### Formation energy, band gap and volume per atom of crystals that contain strontium: calculated values

Using the unnamed code at the HSE06 level, the formation energy, band gap and volume per atom were worked out for 13 crystals that contain strontium, as the table shows.

| crystal | structure | formation energy (eV/atom) | band gap (eV) | volume per atom (Å³) |
|---|---|---|---|---|
| BaSrZn2O4 | Amm2 | -2.11 | 3.8 | 14.69 |
| SrZnO2 | Cmcm | -2.15 | 3.8 | 13.84 |
| Sr3Al2O6 | I4/mmm | -2.98 | 3.7 | 12.85 |
| SrPb3O4 | I4mm | -1.41 | 2.8 | 21.66 |
| SrS3 | Aea2 | -1.13 | 2.1 | 25.44 |
| SrCdO2 | P4/mmm | -1.86 | 1.3 | 15.02 |
| Sr2ZnAsP | Cmc2_1 | -1.07 | 1.2 | 26.35 |
| Ba2SrCaLi4Bi4 | C2/m | -0.97 | 0.8 | 30.25 |
| SrPd4O8 | R-3m | -0.61 | 0.0 | 15.06 |
| SrZnCuGe2 | I-4m2 | -0.41 | 0.0 | 19.51 |
| Sr2Ti2O5 | P4/mmm | -2.99 | 0.0 | 12.93 |
| SrGa2Pt3 | P6/mmm | -1.01 | 0.0 | 18.41 |
| SrGa2Ag3 | P6/mmm | -0.24 | 0.0 | 21.36 |

The largest volume per atom belonged to Ba2SrCaLi4Bi4 (30.25 Å³), the smallest to Sr3Al2O6 (12.85 Å³). Where the formation energy was higher, the volume per atom was usually larger too. The tendency did not hold for SrPd4O8 and SrPb3O4. Although SrPd4O8 had the higher formation energy, -0.61 eV/atom against -1.41 eV/atom, its volume per atom was smaller (15.06 Å³ against 21.66 Å³). SrZnCuGe2 and Sr2ZnAsP likewise went against the trend. With -0.41 eV/atom, SrZnCuGe2 had a higher formation energy than Sr2ZnAsP with -1.07 eV/atom, while the volume per atom of SrZnCuGe2, 19.51 Å³, was smaller than that of Sr2ZnAsP, 26.35 Å³.